**Data set on films with (010) faces: surface energy and mean nearest-neighbour distance**

The table below lists the surface energy and mean nearest-neighbour distance of 17 films with (010) faces, as calculated with PET-OMat-S in UPET.

| crystal | crystal structure | film | surface energy (J/m²) | mean nearest-neighbour distance (Å) |
|---|---|---|---|---|
| Mg2ZnHg2Te5(010) | Cm | 9.0 Å | 0.2 | 2.73 |
| HfTiS4(010) | Pc | 17.9 Å | 0.3 | 2.43 |
| GaIn5As6(010) | Cm | 19.5 Å | 0.4 | 2.60 |
| Al2In3SbAs4(010) | Cm | 8.5 Å | 0.5 | 2.57 |
| SiO2(010) | Cc | 4.4 Å | 0.5 | 1.64 |
| TaNbO5(010) | Cm | 7.7 Å | 0.6 | 1.88 |
| TaSeN(010) | P2_1/c | 5.7 Å | 0.6 | 2.13 |
| GaAlAs2(010) | Cm | 10.1 Å | 0.6 | 2.47 |
| KLaAl8(010) | C2/m | 6.6 Å | 0.8 | 2.80 |
| YVSi2(010) | Pmc2_1 | 10.8 Å | 1.2 | 2.54 |
| ScAl3N4(010) | Cm | 8.0 Å | 1.7 | 1.88 |
| NiCu5(010) | C2/m | 15.1 Å | 1.8 | 2.50 |
| Nb2GeS(010) | Imm2 | 5.2 Å | 1.8 | 2.54 |
| HfTiSi4(010) | Amm2 | 7.2 Å | 1.8 | 2.50 |
| Ni2Si(010) | Pnma | 3.7 Å | 1.9 | 2.35 |
| Fe3CoNiPd(010) | Cm | 7.2 Å | 2.2 | 2.45 |
| Fe3Co(010) | Immm | 7.9 Å | 2.4 | 2.42 |

The smallest mean nearest-neighbour distance was calculated for SiO2(010), 1.64 Å, whereas KLaAl8(010) reaches the largest mean nearest-neighbour distance in the set, 2.80 Å. No clear relation between mean nearest-neighbour distance and surface energy is apparent in this table. HfTiS4(010) and Fe3Co(010) have nearly the same mean nearest-neighbour distance (2.43 Å and 2.42 Å) but clearly different surface energies (0.3 J/m² and 2.4 J/m²).